### Density and lattice parameter a of crystals of space group Pm-3m that contain nitrogen

The table below lists the density and lattice parameter a of 10 crystals of space group Pm-3m that contain nitrogen, which I calculated with r2SCAN in the unnamed plane-wave code. Unlike the other columns, the mean atomic mass came from the formula alone.

| crystal | density (g/cm³) | a (Å) | mean atomic mass (u) |
|---|---|---|---|
| YIn3N4 | 7.7 | 4.727 | 61.17 |
| YGa3N4 | 6.6 | 4.463 | 44.26 |
| GaCu3N | 7.5 | 3.938 | 54.87 |
| MgHf3N4 | 11.3 | 4.485 | 76.98 |
| Lu3ZrN4 | 10.9 | 4.683 | 84.02 |
| ZrNb3N4 | 8.0 | 4.455 | 53.25 |
| Ga3InN | 6.6 | 4.391 | 67.60 |
| YAl3N4 | 4.5 | 4.359 | 28.23 |
| ScHf3N4 | 11.5 | 4.513 | 79.56 |
| LaHo3N4 | 9.2 | 4.987 | 86.22 |

The smallest lattice parameter a belonged to GaCu3N (3.938 Å) and the largest lattice parameter a to LaHo3N4 (4.987 Å). There was a general tendency for a larger lattice parameter a to go with a higher mean atomic mass. This did not hold for YIn3N4 compared with MgHf3N4. With a larger lattice parameter a of 4.727 Å against 4.485 Å, YIn3N4 still had a lower mean atomic mass, 61.17 u against 76.98 u. Taking only the 3 crystals that contain gallium, I got a mean lattice parameter a of 4.264 Å. The others gave a mean of 4.601 Å.